The table lists the volume per atom, density of states near the Fermi level and formation energy of 6 crystals that contain arsenic, calculated with PBE in GPAW. The mean atomic mass is not a calculated result. It follows from the chemical formula.

```
crystal     structure  mean atomic mass (u)  volume per atom (Å³)  DOS within 0.2 eV of the Fermi level (states/eV per atom)  formation energy (eV/atom)
AgAs2          I4/mcm                    86                20.017                                                       0.38                      0.2734
TlPt5As        P4/mmm                   179                17.170                                                       0.19                     -0.1343
SnAs2Te2S2      I-4m2                    84                25.711                                                       0.60                      0.1181
CuSnAs2         I-42d                    83                24.731                                                       0.55                     -0.0074
CsFeNiAs2       I-4m2                    79                22.395                                                       0.51                     -0.3536
CdPt5As        P4/mmm                   166                16.782                                                       0.44                     -0.2381
```

Crystals with a larger volume per atom mostly have a higher density of states near the Fermi level as well. One exception is AgAs2 against CdPt5As: AgAs2 has the larger volume per atom (20.017 Å³ against 16.782 Å³), yet its density of states near the Fermi level is lower (0.38 states/eV per atom against 0.44 states/eV per atom). The volume per atom is largest for SnAs2Te2S2, at 25.711 Å³, and smallest for CdPt5As, at 16.782 Å³.